The table lists minimum direct gap, elastic constant C44 and Poisson's ratio for 9 crystals that contain palladium, all calculated at the PBEsol level with Quantum ESPRESSO.

```
crystal,minimum direct gap (eV),C44 (GPa),Poisson's ratio
CdPdF6 (R-3),1.8,31,0.2628
Cs2PdC2 (P-3m1),1.7,4,0.3244
ZnPdF6 (R-3),1.6,43,0.2112
Rb2PdC2 (P-3m1),1.5,5,0.3142
LiTiAlPd (F-43m),1.3,113,0.2454
TiPdSn (half-Heusler),1.3,63,0.3253
ZrPdGe (half-Heusler),1.2,75,0.3201
ScPdP (half-Heusler),1.1,63,0.3500
LiZrAlPd (F-43m),1.1,97,0.2588
```

A higher elastic constant C44 tends to come with a smaller minimum direct gap in this set. LiTiAlPd and ScPdP go against this: LiTiAlPd has the higher elastic constant C44 (113 GPa against 63 GPa), yet its minimum direct gap is larger, 1.3 eV against 1.1 eV.